Crystals that contain platinum and their Debye temperature, longitudinal speed of sound, mean nearest-neighbour distance and elastic constant C44

Quantum ESPRESSO 7.5 was used with PBE for all entries. The table holds Debye temperature, longitudinal speed of sound, mean nearest-neighbour distance and elastic constant C44. It covers 19 crystals that contain platinum.

```
crystal                elastic Debye temperature (K)  longitudinal speed of sound (km/s)  mean nearest-neighbour distance (Å)  C44 (GPa)
Be5Pt (F-43m)                                 732.12                               7.161                                2.227     154.99
Ni3Pt (Cu3Au type)                            394.23                               5.104                                2.584     124.27
Al2Pt (antifluorite)                          287.04                               4.804                                2.574      44.64
ZrPtGe (half-Heusler)                         301.17                               4.740                                2.684      73.42
HfPtSi (half-Heusler)                         293.91                               4.595                                2.646      78.65
FePt3 (Cu3Au type)                            296.63                               4.388                                2.766     105.19
HfPtGe (half-Heusler)                         270.78                               4.279                                2.678      75.85
CaPt2 (cubic Laves)                           272.56                               4.150                                2.880      70.69
NaPt2 (cubic Laves)                           293.88                               4.144                                2.832      82.80
PtSn3S8 (R-3m)                                272.33                               4.007                                2.490      25.18
Pt3Sn (Cu3Au type)                            242.18                               3.992                                2.871      67.31
MnPtSb (half-Heusler)                         208.77                               3.825                                2.698      37.79
Ga2Pt (antifluorite)                          186.80                               3.672                                2.604      26.88
YPtBi (half-Heusler)                          220.54                               3.655                                2.919      40.95
LiPt (CsCl type)                              270.50                               3.635                                2.554      67.59
AuPt (R-3m)                                   202.74                               3.619                                2.849      28.03
LiIn2Pt (Heusler)                             220.52                               3.522                                2.864      51.11
CuPtSb (half-Heusler)                          88.34                               3.388                                2.663      10.52
PtPb3S8 (R-3m)                                199.84                               3.110                                2.534      18.05
```

- A higher longitudinal speed of sound mostly goes with a higher Debye temperature. The link is not strict.
- Ga2Pt and LiIn2Pt break this trend. Ga2Pt has the higher longitudinal speed of sound of the two, 3.672 km/s against 3.522 km/s. Yet its Debye temperature is lower: 186.80 K against 220.52 K.
- Among these crystals, Be5Pt has the highest Debye temperature. CuPtSb has the lowest one.